For 10 point defects in crystals that contain niobium, the defect formation energy, density of states near the Fermi level and maximum shift of a host atom were computed with the unnamed plane-wave code using PBEsol. The values are collected in the table below.

```
crystal   crystal structure                                                                    defect  defect formation energy (eV)  DOS within 0.4 eV of the Fermi level (states/eV per atom)  max. shift of a host atom (Å)
NbCo4Pt               F-43m                                              Pt vacancy, cell of 23 atoms                           3.3                                                       1.37                          0.013
Ta3Nb                 Fm-3m                                       Ta-on-Nb antisite, cell of 32 atoms                           0.0                                                       1.28                          0.017
Nb10Si6C              P-31m                                Nb vacancy (site 3 of 3), cell of 33 atoms                           3.9                                                       0.47                          0.124
Nb2CN                  Pmm2                        Nb vacancy (next to 4 C and 2 N), cell of 31 atoms                           4.8                                                       0.46                          0.183
Nb2C              CdI2 type  H interstitial, −1% biaxial strain in the (0001) plane, cell of 28 atoms                          -0.8                                                       0.44                          0.025
Nb2VWO8                Cmm2                                 O vacancy (site 4 of 4), cell of 23 atoms                           5.9                                                       0.44                          0.135
NbVC2                  R-3m                                              Nb vacancy, cell of 27 atoms                           4.8                                                       0.39                          0.125
NbAsP                  C2/m                                       As-on-Nb antisite, cell of 36 atoms                           3.9                                                       0.25                          0.240
TaNbAl6                Cmmm    Nb vacancy, −0.75% biaxial strain in the (010) plane, cell of 31 atoms                           2.5                                                       0.25                          0.128
TaNb4N5               P-6m2                                              Ta vacancy, cell of 39 atoms                           3.9                                                       0.23                          0.153
```

No crystal in the table exceeds the Pt vacancy in NbCo4Pt in density of states near the Fermi level (1.37 states/eV per atom), and none falls below the Ta vacancy in TaNb4N5 (0.23 states/eV per atom). The table shows a general tendency for the density of states near the Fermi level to decrease with increasing maximum shift of a host atom, even if individual crystals depart from it. Counter to this trend, the maximum shift of a host atom of the Nb vacancy in Nb2CN (0.183 Å) is larger than that of the Nb vacancy in NbVC2 (0.125 Å), and yet the density of states near the Fermi level of the Nb vacancy in Nb2CN (0.46 states/eV per atom) is higher than that of the Nb vacancy in NbVC2 (0.39 states/eV per atom).